The table below lists the volume per atom and transverse speed of sound of 12 crystals that contain niobium, as calculated with PET-MAD-S 1.6 in UPET 0.3.1.

| crystal | structure | volume per atom (Å³) | transverse speed of sound (km/s) |
|---|---|---|---|
| NbPb2 | P6_222 | 23.2 | 2.0 |
| Nb6SnPb | Pm-3 | 19.0 | 2.4 |
| LiNbP2 | R-3m | 17.0 | 2.9 |
| NbRh3 | Cu3Au type | 14.5 | 3.4 |
| NbWAsC | Pmma | 14.2 | 2.7 |
| NbV8MoSi6 | I-42m | 13.5 | 4.4 |
| Nb5MoB3C3 | P3m1 | 11.6 | 3.6 |
| ZrNbN2 | Fd-3m | 11.5 | 3.6 |
| NbN | I4_1md | 10.9 | 5.1 |
| Hf2NbMoN4 | P-6m2 | 10.8 | 3.8 |
| TaNbVC3 | P-3m1 | 10.5 | 4.0 |
| NbV2C3 | Immm | 9.8 | 4.7 |

As a rule, the crystals with the larger volume per atom are those with the lower transverse speed of sound. An exception is found in NbV8MoSi6 and ZrNbN2: NbV8MoSi6 has the larger volume per atom of the two (13.5 Å³ against 11.5 Å³), yet its transverse speed of sound is higher than that of ZrNbN2 (4.4 km/s against 3.6 km/s). NbN is found to have the highest transverse speed of sound in the table (5.1 km/s), while NbPb2 has the lowest (2.0 km/s).